Crystals that contain sodium and their band gaps

The calculations cover 9 crystals that contain sodium. They were run with r2SCAN in VASP 6.6.1. The table collects the resulting band gaps. The atomic positions and cells had already been relaxed with PBE. The mean atomic mass is not a calculated result. It follows directly from the formula.

```
crystal            band gap (eV)  mean atomic mass (u)
Na2CO3 (C2/m)              4.532                  17.7
Na3Li2Cl5 (C2/m)           6.116                  26.0
KNaNb2O6 (R3)              4.335                  34.4
Na2BrCl (P4/mmm)           3.833                  40.3
NaLaZr2O6 (Cm)             3.986                  44.0
NaLiTa2O6 (R3)             3.782                  48.8
NaBiO2 (P6_3/mmc)          0.557                  66.0
Na2PtAs2 (Cmcm)            0.000                  78.2
Na3CuI4 (R-3m)             2.279                  80.0
```

Na3Li2Cl5 has the largest band gap here, 6.116 eV. Na2PtAs2 has the smallest, 0.000 eV. Crystals with a larger band gap mostly have a lower mean atomic mass. This is a tendency, not a strict rule. One exception is Na3Li2Cl5 against Na2CO3. Na3Li2Cl5 has the larger band gap (6.116 eV against 4.532 eV). Yet its mean atomic mass is higher: 26.0 u against 17.7 u.